The table below lists the mean nearest-neighbour distance, formation energy, density and density of states near the Fermi level of 11 crystals of space group Immm. I calculated all values with PBE in GPAW.

| crystal | mean nearest-neighbour distance (Å) | formation energy (eV/atom) | density (g/cm³) | DOS within 0.2 eV of the Fermi level (states/eV per atom) |
|---|---|---|---|---|
| Pd2Pt | 2.7861 | −0.0130 | 14.7 | 2.081 |
| Ta2NbC3 | 2.2327 | −0.6533 | 12.1 | 0.323 |
| ZrHfGe2 | 2.7581 | −0.5402 | 9.0 | 0.400 |
| ZrMo4N5 | 2.1424 | −0.4526 | 8.5 | 0.536 |
| W2MoSi6 | 2.6119 | −0.3842 | 8.5 | 0.091 |
| TiTaSi2 | 2.5822 | −0.3974 | 7.7 | 0.481 |
| Co2MoB4 | 1.9379 | −0.4075 | 7.4 | 0.277 |
| Nb2MoSi6 | 2.6561 | −0.4672 | 5.8 | 0.300 |
| Co2RuSi6 | 2.3440 | −0.3751 | 5.2 | 0.473 |
| Mg2CuO3 | 2.1209 | −1.8848 | 4.6 | 0.488 |
| Al2Cu | 2.7031 | −0.0758 | 4.4 | 0.356 |

Knowing the density of states near the Fermi level of a crystal in this table does not help much in guessing its density. The densities of states near the Fermi level range from 0.091 states/eV per atom for W2MoSi6 up to 2.081 states/eV per atom for Pd2Pt.